I ran HSE03 calculations in VASP on 9 crystals of space group P-6m2, and the table below collects their minimum direct gaps. The crystal structures were relaxed beforehand with PBE+D3(BJ). I took the mean atomic mass from the formula, not from the calculations.

<table>
<tr><th>crystal</th><th>mean atomic mass (u)</th><th>minimum direct gap (eV)</th></tr>
<tr><td>GaInTe2</td><td>109.9</td><td>0.79</td></tr>
<tr><td>GeSiC2</td><td>31.2</td><td>0.82</td></tr>
<tr><td>InSe</td><td>96.9</td><td>0.89</td></tr>
<tr><td>GaInSe2</td><td>85.6</td><td>1.11</td></tr>
<tr><td>Al2B2PN3</td><td>18.6</td><td>1.16</td></tr>
<tr><td>MoSeS</td><td>69.0</td><td>1.19</td></tr>
<tr><td>WMoSe4</td><td>99.3</td><td>1.65</td></tr>
<tr><td>GaInS2</td><td>62.2</td><td>1.75</td></tr>
<tr><td>W3MoS8</td><td>75.3</td><td>1.80</td></tr>
</table>

Of all entries, W3MoS8 shows the largest minimum direct gap, 1.80 eV. At the other end is GaInTe2, with 0.79 eV. In this table, the mean atomic mass and the minimum direct gap show no clear relation.